### Comparing Fermi velocity and mean nearest-neighbour distance across crystals of three elements

For 11 crystals of three elements, we compute the Fermi velocity and mean nearest-neighbour distance with LDA, using GPAW 26.7.0, and collect the results in the table below. The formula of each crystal fixes its mean atomic mass, so this column is not a result of the calculations.

| crystal | structure | mean atomic mass (u) | mean Fermi velocity (×10⁵ m/s) | mean nearest-neighbour distance (Å) |
|---|---|---|---|---|
| AgAuSb2 | Cmmm | 137.1 | 12.2 | 2.91 |
| LiIn2Rh | Heusler | 84.9 | 9.2 | 2.76 |
| ScInAg2 | Heusler | 93.9 | 6.3 | 2.85 |
| CdPbBi2 | P-4m2 | 184.4 | 6.2 | 3.16 |
| CoGeTe2 | C2/m | 96.7 | 5.7 | 2.64 |
| LuPd2Sn | Heusler | 126.6 | 5.7 | 2.84 |
| TiAlAu2 | Heusler | 117.2 | 4.3 | 2.74 |
| MnZn2Ni | P4/mmm | 61.1 | 3.9 | 2.47 |
| TaNbRu2 | Heusler | 119.0 | 3.1 | 2.70 |
| MoTeSe | P3m1 | 100.8 | 3.0 | 2.58 |
| ZnCoO2 | P-6m2 | 39.1 | 1.7 | 1.91 |

The Fermi velocity and the mean nearest-neighbour distance mostly rise together: a higher Fermi velocity usually comes with a larger mean nearest-neighbour distance. LiIn2Rh does not follow this trend. Its Fermi velocity is higher than that of CdPbBi2 (9.2 ×10⁵ m/s against 6.2 ×10⁵ m/s), but its mean nearest-neighbour distance is smaller (2.76 Å against 3.16 Å). At 3.16 Å, the mean nearest-neighbour distance of CdPbBi2 is the largest mean nearest-neighbour distance in the table. The smallest mean nearest-neighbour distance belongs to ZnCoO2, with 1.91 Å.